### Films that contain bismuth: calculated surface energy, band gap, mean nearest-neighbour distance and ionisation energy

The table below summarises the surface energy, band gap, mean nearest-neighbour distance and ionisation energy of 8 films that contain bismuth. All values were obtained from HSE06 calculations performed in the unnamed plane-wave code.

| crystal | crystal structure | film | surface energy (J/m²) | band gap (eV) | mean nearest-neighbour distance (Å) | ionisation energy (eV) |
|---|---|---|---|---|---|---|
| BiVO4(100) | I4_1/amd | 7.3 Å | 0.26 | 4.5 | 1.78 | 8.206 |
| Bi2SeO6(110) | Ccce | 8.0 Å | 0.15 | 4.0 | 1.87 | 7.493 |
| GaBiTeO6(11-20) | P312 | 10.4 Å | 1.04 | 3.6 | 1.93 | 7.830 |
| NbBiO4(110) | Cmc2_1 | 3.8 Å | 0.31 | 4.4 | 1.94 | 7.878 |
| GaBiO3(001) | Pcca | 5.0 Å | 0.94 | 3.6 | 2.03 | 5.928 |
| Sr2ScBiO6(11-20) | R-3 | 5.8 Å | 1.01 | 3.0 | 2.08 | 6.324 |
| LaBiO4(001) | C2/c | 6.2 Å | 0.97 | 2.4 | 2.12 | 6.489 |
| SrAgBiSe3(010) | P2_1/m | 6.3 Å | 0.55 | 1.6 | 2.71 | 5.176 |

A larger band gap is, for the most part, accompanied by a smaller mean nearest-neighbour distance. NbBiO4(110) and Bi2SeO6(110) run counter to this tendency. The band gap of NbBiO4(110) (4.4 eV) exceeds that of Bi2SeO6(110) (4.0 eV), whereas the mean nearest-neighbour distance of NbBiO4(110) (1.94 Å) is larger than that of Bi2SeO6(110) (1.87 Å). BiVO4(100) shows the largest band gap of the set (4.5 eV). At the other end lies SrAgBiSe3(010), with 1.6 eV.